### Crystals of space group I4/m compared by minimum optical phonon frequency, maximum zone-centre phonon frequency without LO shift and band gap

I calculated the minimum optical phonon frequency, maximum zone-centre phonon frequency without LO shift and band gap for 7 crystals of space group I4/m with LDA, using VASP, and put the results in the table below.

| crystal | min. optical phonon at Γ (cm⁻¹) | max. phonon at Γ, no LO shift (cm⁻¹) | band gap (eV) |
|---|---|---|---|
| TiSnPb2O6 | −75 | 786 | 2.3 |
| Li2BiCl5 | −89 | 506 | 2.1 |
| Sr2HfSnO6 | −74 | 816 | 4.5 |
| Ba2CaMoO6 | 51 | 806 | 2.3 |
| Ba2CaWO6 | 48 | 834 | 2.9 |
| Sr2TiSnO6 | −37 | 808 | 3.2 |
| Ca2TiSnO6 | −150 | 822 | 3.3 |

The band gap ranges from 2.1 eV for Li2BiCl5 up to 4.5 eV for Sr2HfSnO6. Broadly, the crystals with a larger band gap are the ones with a higher maximum zone-centre phonon frequency without LO shift, though there are exceptions. A case that breaks the pattern is Sr2HfSnO6. Its band gap is larger than that of Ba2CaWO6 (4.5 eV vs. 2.9 eV), and still its maximum zone-centre phonon frequency without LO shift is lower, 816 cm⁻¹ against 834 cm⁻¹ for Ba2CaWO6. Taking the 4 crystals that contain tin as one group, their mean band gap is 3.3 eV, while the other crystals average 2.4 eV.

One thing to keep in mind with these phonon frequencies: the negative ones stand for imaginary frequencies, which point to the structure being unstable in this form.